### Crystals of space group P3m1: mean nearest-neighbour distance and elastic constant C33

The table lists mean nearest-neighbour distance and elastic constant C33 for 13 crystals of space group P3m1. I calculated all values with PET-OMAD-S in UPET.

```
crystal,mean nearest-neighbour distance (Å),C33 (GPa)
TiW3C2N2,2.1540,702
Ti2VCN2,2.0717,448
Ca2SbCl,2.8605,50
AlTlPt4P3I3,2.5150,73
SrAl2InSb,2.8212,55
ScAl2In3N6,2.0083,259
Ru3Mo2,2.6699,498
CdHg3Se2S2,2.5644,85
HfTaVN3,2.1357,389
B3P2N,1.7677,576
GaCuS2,2.2277,152
Ga3InB2N6,1.7766,517
Hg3SeS2,2.5577,86
```

Crystals with a higher elastic constant C33 mostly have a smaller mean nearest-neighbour distance. Ru3Mo2 and GaCuS2 go against this. Ru3Mo2 has the higher elastic constant C33 (498 GPa against 152 GPa), yet its mean nearest-neighbour distance is larger: 2.6699 Å against 2.2277 Å. 6 crystals contain nitrogen. Their elastic constant C33 averages 482 GPa, against 143 GPa for the remaining ones. The elastic constant C33 ranges from 50 GPa for Ca2SbCl to 702 GPa for TiW3C2N2.